# Table of volume per atom and density of states near the Fermi level for crystals that contain silicon

CP2K 2026.2 calculations with PBEsol supplied the volume per atom and density of states near the Fermi level of the 17 crystals that contain silicon tabulated below.

| crystal | structure | volume per atom (Å³) | DOS within 0.2 eV of the Fermi level (states/eV per atom) |
|---|---|---|---|
| ZrFe2Si2 | I4/mmm | 13.52 | 0.78 |
| LaSi2 | I4/mmm | 24.99 | 0.46 |
| CoPd3Si2Ge2 | Pm | 14.67 | 0.30 |
| HfW2Si6 | C2/m | 14.31 | 0.21 |
| NiSi | Pnma | 11.90 | 0.25 |
| WMoSi4 | C2/m | 13.43 | 0.09 |
| Pd3IrSi4 | P4mm | 13.99 | 0.20 |
| Mo3Si | Pm-3n | 14.54 | 0.40 |
| NiIrSi4 | P4/mmm | 14.22 | 0.18 |
| Ni3PdSi4 | Pm | 12.64 | 0.26 |
| PtSi | Pmmn | 14.44 | 0.12 |
| CoPt3Si3Ge | Pm | 14.48 | 0.28 |
| NbSi2 | P6_222 | 14.54 | 0.36 |
| CoSi2 | fluorite | 12.58 | 0.34 |
| ZrTa2SiC4 | P3m1 | 13.48 | 0.59 |
| NbSiC2 | P3m1 | 12.22 | 0.58 |
| Pt2Si | P6_3/mmc | 14.62 | 0.42 |

Between WMoSi4, at 0.09 states/eV per atom, and ZrFe2Si2, at 0.78 states/eV per atom, lie all other densities of states near the Fermi level of the table. The density of states near the Fermi level gives little guide to the volume per atom here.